### Calculated density of states near the Fermi level and maximum atomic spin moment of point defects in crystals that contain manganese

This table holds calculated density of states near the Fermi level and maximum atomic spin moment for 9 point defects in crystals that contain manganese. The calculations were done in the unnamed plane-wave code at the r2SCAN level. Structural relaxation was done beforehand, with PBEsol.

```
crystal	crystal structure	defect	DOS within 0.4 eV of the Fermi level (states/eV per atom)	max. spin moment of an atom (μB)
MnSi	P2_13	Si vacancy, cell of 31 atoms	0.56	2.4
NbMnC	Pnc2	B-doped, cell of 24 atoms	0.51	2.5
LaMn2Ge2	I4/mmm	In-doped, cell of 25 atoms	0.73	3.3
MnNi9Pt2	Cmmm	Pt vacancy, cell of 23 atoms	0.93	3.6
MnTe2	Pa-3	As-doped, cell of 24 atoms	0.47	3.6
Mn3Ni2Si	Fd-3m	Si-on-Ni antisite, cell of 24 atoms	0.42	3.6
MnNi	CsCl type	Ag-doped, cell of 32 atoms	0.50	3.7
LiMg6MnO8	P4/mmm	Cl-doped, cell of 32 atoms	0.07	3.8
MnTe	NiAs type	Te interstitial, cell of 37 atoms	0.24	4.2
```

- In most cases, the crystals with a larger maximum atomic spin moment are those with a lower density of states near the Fermi level.
- Compare the Pt vacancy in MnNi9Pt2 with B-doped NbMnC. The maximum atomic spin moment of the Pt vacancy in MnNi9Pt2 is larger (3.6 μB against 2.5 μB), while its density of states near the Fermi level is higher (0.93 states/eV per atom against 0.51 states/eV per atom), contrary to the tendency.
- Likewise, Ag-doped MnNi does not follow the tendency when set beside the Si-on-Ni antisite in Mn3Ni2Si. Although Ag-doped MnNi has a larger maximum atomic spin moment than the Si-on-Ni antisite in Mn3Ni2Si (3.7 μB and 3.6 μB), its density of states near the Fermi level is higher, at 0.50 states/eV per atom against 0.42 states/eV per atom for the Si-on-Ni antisite in Mn3Ni2Si.
- The highest density of states near the Fermi level in the table belongs to the Pt vacancy in MnNi9Pt2, at 0.93 states/eV per atom. The lowest belongs to Cl-doped LiMg6MnO8, at 0.07 states/eV per atom.